### Computed effective hole mass, band gap and effective electron mass of crystals that contain aluminium

For 8 crystals that contain aluminium, the effective hole mass, band gap and effective electron mass given here were obtained from calculations with r2SCAN+D3(BJ), performed in VASP. The crystal structures used in these calculations had previously been relaxed with r2SCAN.

```
crystal            hole mass (mₑ)  band gap (eV)  electron mass (mₑ)
AlGaIn4As6 (Cm)             0.083          0.455                0.03
AlGaInSbAs2 (C2)            0.114          0.520                0.05
Al2GaIn3As6 (Pm)            0.136          0.721                0.06
AlIn2As3 (Pm)               0.126          0.756                0.06
Al5Sb3As2 (R3m)             0.234          0.819                0.13
Al3Ga3Sb2As4 (Cm)           0.174          1.052                0.10
Al2Ga2InAs5 (Cm)            0.184          1.277                0.08
Al2AsP (R3m)                0.309          1.723                0.32
```

The largest effective hole mass in the table belongs to Al2AsP, with 0.309 mₑ. The smallest effective hole mass is that of AlGaIn4As6, with 0.083 mₑ. The table shows a tendency for the effective hole mass to increase along with the effective electron mass, such that crystals with a larger effective electron mass mostly have a larger effective hole mass. A counterexample is provided by Al3Ga3Sb2As4 and Al2Ga2InAs5. With an effective electron mass of 0.10 mₑ, Al3Ga3Sb2As4 exceeds the 0.08 mₑ of Al2Ga2InAs5 in this respect, yet its effective hole mass is smaller: 0.174 mₑ, as opposed to 0.184 mₑ for Al2Ga2InAs5.